Given below: change in volume per atom and distance to the site's neighbours of 17 point defects in crystals that contain aluminium. All values were calculated with PBEsol, using VASP 6.6.1.

<table>
<tr><th>crystal</th><th>crystal structure</th><th>defect</th><th>change in volume (%)</th><th>mean distance to neighbours (Å)</th></tr>
<tr><td>AlIn2N3</td><td>P3m1</td><td>Si-doped, cell of 36 atoms</td><td>0.150</td><td>1.84</td></tr>
<tr><td>AlIn3N4</td><td>P3m1</td><td>Ge-doped, cell of 32 atoms</td><td>-1.464</td><td>1.91</td></tr>
<tr><td>Al3Ga2In3N8</td><td>Pm</td><td>6.25% C</td><td>0.934</td><td>2.01</td></tr>
<tr><td>Ti3Ta3Al2C4</td><td>P3m1</td><td>16.7% V</td><td>-1.164</td><td>2.02</td></tr>
<tr><td>AlCuO2</td><td>Pna2_1</td><td>25% Zn</td><td>1.649</td><td>2.07</td></tr>
<tr><td>AlInO3</td><td>R32</td><td>12.5% Sn</td><td>0.834</td><td>2.13</td></tr>
<tr><td>ScAl3C3</td><td>P6_3/mmc</td><td>Sn-doped, cell of 42 atoms</td><td>1.428</td><td>2.17</td></tr>
<tr><td>AlIn5As2N4</td><td>Cm</td><td>Sn-doped, cell of 36 atoms</td><td>0.329</td><td>2.26</td></tr>
<tr><td>AlGa3P4</td><td>P3m1</td><td>16.7% Si</td><td>-0.824</td><td>2.28</td></tr>
<tr><td>Al2GaInP4</td><td>P3m1</td><td>6.25% Si</td><td>0.694</td><td>2.42</td></tr>
<tr><td>Al2Pt</td><td>antifluorite</td><td>Pd-doped, cell of 24 atoms</td><td>-0.032</td><td>2.56</td></tr>
<tr><td>AlCo2Rh</td><td>Pmmm</td><td>12.5% Ag</td><td>0.827</td><td>2.61</td></tr>
<tr><td>Al3In2As5</td><td>Imm2</td><td>Sn-doped, cell of 30 atoms</td><td>1.617</td><td>2.68</td></tr>
<tr><td>Al2NiRu</td><td>P4/mmm</td><td>25% Pd</td><td>0.423</td><td>2.73</td></tr>
<tr><td>Al</td><td>I4/mmm</td><td>6.25% Ir</td><td>-3.486</td><td>2.78</td></tr>
<tr><td>Al5Ni</td><td>C2/m</td><td>5% Ge, +4.5% biaxial strain in the (001) plane</td><td>0.025</td><td>2.83</td></tr>
<tr><td>Nb6AlSb</td><td>Pm-3</td><td>25% Pb</td><td>1.261</td><td>2.98</td></tr>
</table>

Range of the change in volume per atom: from -3.486 % for Al with 6.25% Ir to 1.649 % for AlCuO2 with 25% Zn. The distance to the site's neighbours does not follow the change in volume per atom in any clear way. Though AlCuO2 with 25% Zn and Sn-doped Al3In2As5 differ little in change in volume per atom (1.649 % against 1.617 %), their distances to the site's neighbours differ clearly (2.07 Å against 2.68 Å).